Below are the minimum direct gap, ionisation energy and electron affinity of 10 films with (10-10) faces. All values come from LDA calculations run in SIESTA 5.4.2. All structures had previously been relaxed with PBEsol.

```
crystal,crystal structure,film,minimum direct gap (eV),ionisation energy (eV),electron affinity (eV)
ZnTe(10-10),P6_3mc,7.4 Å,1.53,5.4,3.878
MgSe(10-10),wurtzite,14.6 Å,2.57,6.4,3.877
SiGe3(10-10),P6_3mc,"10.3 Å, H-capped",0.78,4.5,3.684
CdPb2SeS2(10-10),P-3m1,3.6 Å,0.77,4.6,4.249
AlN(10-10),wurtzite,8.1 Å,2.72,5.9,3.260
Li2ZrF6(10-10),P-31m,17.2 Å,6.66,8.9,2.254
GeC(10-10),wurtzite,"14.0 Å, H-capped",2.51,4.4,1.881
NaLi2H3(10-10),P-3m1,13.1 Å,2.69,4.1,1.394
GaN(10-10),wurtzite,8.3 Å,1.81,5.9,4.195
SiGe5C6(10-10),P31m,9.5 Å,0.73,4.8,4.356
```

- Li2ZrF6(10-10) shows the largest minimum direct gap in the table (6.66 eV). The smallest minimum direct gap belongs to SiGe5C6(10-10) (0.73 eV).
- In general, a larger minimum direct gap goes with a smaller electron affinity in this table.
- One exception is AlN(10-10) compared with GeC(10-10). Its minimum direct gap of 2.72 eV exceeds the 2.51 eV of GeC(10-10), while its electron affinity of 3.260 eV is larger than the 1.881 eV of GeC(10-10).
- A close match in minimum direct gap (2.72 eV for AlN(10-10), 2.69 eV for NaLi2H3(10-10)) does not carry over to electron affinity, which is 3.260 eV for AlN(10-10) and 1.394 eV for NaLi2H3(10-10).